Each row gives the minimum optical phonon frequency, maximum zone-centre phonon frequency without LO shift and mean nearest-neighbour distance of one of 13 crystals of space group P3m1, as calculated with MACE-MPA-0 in MACE.

| crystal | min. optical phonon at Γ (cm⁻¹) | max. phonon at Γ, no LO shift (cm⁻¹) | mean nearest-neighbour distance (Å) |
|---|---|---|---|
| KLaZnH6 | 113.22 | 1291.3 | 1.99 |
| SiGeSn4O8 | -152.05 | 824.4 | 1.95 |
| Si5Ge5C2 | 45.40 | 643.7 | 2.16 |
| LaTiBi2O6 | -183.06 | 600.0 | 2.25 |
| Ta3CrMo2N6 | 58.62 | 534.2 | 2.17 |
| ZrTiMoN3 | 101.31 | 481.9 | 2.18 |
| LiInS2 | 59.26 | 384.3 | 2.43 |
| Ga2PN | 89.60 | 383.4 | 2.09 |
| Li3Ag3AsP | 45.50 | 364.3 | 2.62 |
| Al2CoPt | 26.22 | 349.2 | 2.51 |
| NbMoSi | 89.23 | 344.4 | 2.49 |
| InCuAgPd3 | 73.59 | 181.4 | 2.71 |
| In3NiAg2Au9 | 15.48 | 170.8 | 2.73 |

The tendency is clear but not strict: a larger mean nearest-neighbour distance usually means a lower maximum zone-centre phonon frequency without LO shift. The tendency fails for LaTiBi2O6 and Ga2PN. Although LaTiBi2O6 has the larger mean nearest-neighbour distance (2.25 Å against 2.09 Å), its maximum zone-centre phonon frequency without LO shift is higher (600.0 cm⁻¹ against 383.4 cm⁻¹). The trend fails for Li3Ag3AsP and NbMoSi as well: although Li3Ag3AsP has the larger mean nearest-neighbour distance of the two (2.62 Å, compared with 2.49 Å for NbMoSi), its maximum zone-centre phonon frequency without LO shift of 364.3 cm⁻¹ is higher than the 344.4 cm⁻¹ of NbMoSi. Of all entries, In3NiAg2Au9 has the largest mean nearest-neighbour distance, at 2.73 Å, and SiGeSn4O8 the smallest, at 1.95 Å.

Where the table gives a negative frequency, read it as imaginary. Such a mode indicates that the structure cannot remain stable in this form.